Calculations with PBEsol in GPAW supplied the maximum zone-centre phonon frequency without LO shift, shear modulus and lattice parameter a of the 8 crystals with the half-Heusler structure shown in the table.

```
crystal  max. phonon at Γ, no LO shift (cm⁻¹)  shear modulus (GPa)   a (Å)
TaNiSi                                  310.8                79.49  5.6163
AlCuAg                                  243.8                 8.70  5.8384
TiPdGe                                  252.9                55.55  5.8857
TaCoSn                                  265.2                94.05  5.8926
YNiBi                                   187.3                55.99  6.3845
YPdBi                                   164.1                42.78  6.6224
MgAgBi                                  163.8                18.52  6.6292
YPtBi                                   164.8                46.03  6.6420
```

Where the lattice parameter a is larger, the maximum zone-centre phonon frequency without LO shift is usually lower. TaCoSn has a larger lattice parameter a than AlCuAg (5.8926 Å against 5.8384 Å), yet its maximum zone-centre phonon frequency without LO shift is higher, at 265.2 cm⁻¹ against 243.8 cm⁻¹.

Along the series YNiBi 187.3 cm⁻¹, YPdBi 164.1 cm⁻¹, YPtBi 164.8 cm⁻¹, in which a single element descends one group, the maximum zone-centre phonon frequency without LO shift changes direction along the way. Of the entries, 4 contain bismuth. Their maximum zone-centre phonon frequency without LO shift averages 170.0 cm⁻¹, against 268.2 cm⁻¹ for the others.